Computed Fermi velocity and net spin moment per atom in crystals of two elements

For 11 crystals of two elements, the Fermi velocity and net spin moment per atom were calculated with revPBE in FLEUR, and the results are collected in the table. All structures used here had previously been relaxed with PBE.

```
crystal   structure  mean Fermi velocity (×10⁵ m/s)  net moment per atom (μB)
CrIr3    Cu3Au type                           5.482                     0.302
NiPd           R-3m                           2.835                     0.511
NiAu           R-3m                           2.936                     0.221
TiCu         P4/mmm                           2.984                     0.437
IrRu      CsCl type                           3.641                     0.637
CoO       rock salt                           1.013                     1.474
TiSi2      fluorite                           3.605                     0.063
NiO       rock salt                           2.659                     0.925
Ni2Pd     CdI2 type                           2.532                     0.560
CrN       rock salt                           2.146                     1.258
NiPt2      fluorite                           2.195                     0.566
```

The Fermi velocity and the net spin moment per atom broadly move in opposite directions: where the Fermi velocity is higher, the net spin moment per atom is mostly smaller. The trend does not hold everywhere. Compared with NiPd, IrRu has a higher Fermi velocity (3.641 ×10⁵ m/s against 2.835 ×10⁵ m/s), but its net spin moment per atom is larger (0.637 μB against 0.511 μB). A similar Fermi velocity does not guarantee a similar net spin moment per atom. IrRu (3.641 ×10⁵ m/s) and TiSi2 (3.605 ×10⁵ m/s) are close in Fermi velocity, yet their net spin moment per atom is 0.637 μB and 0.063 μB. Of the crystals in the table, CoO has the largest net spin moment per atom at 1.474 μB, and TiSi2 has the smallest, at 0.063 μB.